For 7 crystals of space group I4/mcm that contain tin, lattice parameter a and formation energy were calculated with PBE using GPAW. The results are listed below. The mean atomic mass column is derived from the formula and was not calculated.

\begin{tabular}{lrrr}
\hline
crystal & mean atomic mass (u) & a (Å) & formation energy (eV/atom) \\
\hline
Nb5Sn3 & 102.6 & 7.1043 & -0.071 \\
CsSn2Br5 & 96.2 & 8.6079 & -1.163 \\
ZnSnSe2 & 85.5 & 7.1899 & -0.024 \\
ZnSnTe2 & 109.8 & 7.8799 & 0.074 \\
Fe5SnB2 & 52.4 & 5.5114 & -0.083 \\
SrSnO3 & 50.9 & 5.7303 & -2.200 \\
CaSnO3 & 41.4 & 5.6177 & -2.170 \\
\hline
\end{tabular}

- CsSn2Br5 has the largest lattice parameter a, 8.6079 Å, and Fe5SnB2 the smallest, 5.5114 Å.
- The table shows a tendency for mean atomic mass to be higher where lattice parameter a is larger.
- Compare CsSn2Br5 and Nb5Sn3: CsSn2Br5 has the larger lattice parameter a (8.6079 Å, 7.1043 Å), yet its mean atomic mass of 96.2 u is lower than that of Nb5Sn3, 102.6 u.